All values in the table come from PBE calculations in VASP 6.6.1, and they cover the degree of spin polarisation near the Fermi level and formation energy of 17 crystals that contain ruthenium.

```
crystal	degree of spin polarisation (%)	formation energy (eV/atom)
CoAgRu2 (Pmmm)	11.42	0.48
RuH3 (R-3c)	9.79	0.38
Co3Ni3RuGe (R3)	37.77	0.12
CoNi2Ru (Cmmm)	36.70	0.12
Ni3Ru (R-3m)	34.27	0.11
CoRhRu2 (P-6m2)	3.40	0.09
Nb2FeRu (P4/mmm)	32.75	-0.16
Co2PdRuGe4 (Pm)	15.72	-0.24
Al2CoCuRu2 (Cmmm)	21.56	-0.28
TiNbCoRu (P4mm)	21.83	-0.36
Co3RuSi4 (R3)	49.07	-0.58
SrRuS3 (cubic perovskite)	36.96	-0.65
NaRu2BiO6 (R3)	38.58	-1.10
K2RuBr3Cl3 (R3m)	99.99	-1.13
RuSnPb2O6 (I4/m)	94.78	-1.13
ZrRuPb2O6 (P4/mmm)	53.16	-1.69
CaZrRuPbO6 (F-43m)	93.39	-2.09
```

There is a tendency for a higher degree of spin polarisation near the Fermi level to come with a lower formation energy. Compare Co3Ni3RuGe with Al2CoCuRu2. The degree of spin polarisation near the Fermi level of Co3Ni3RuGe is higher (37.77 % against 21.56 %), and still its formation energy of 0.12 eV/atom is higher than that of Al2CoCuRu2, which is −0.28 eV/atom. Averaged over the 3 crystals that contain lead, the formation energy comes to −1.64 eV/atom. For the rest it is −0.23 eV/atom.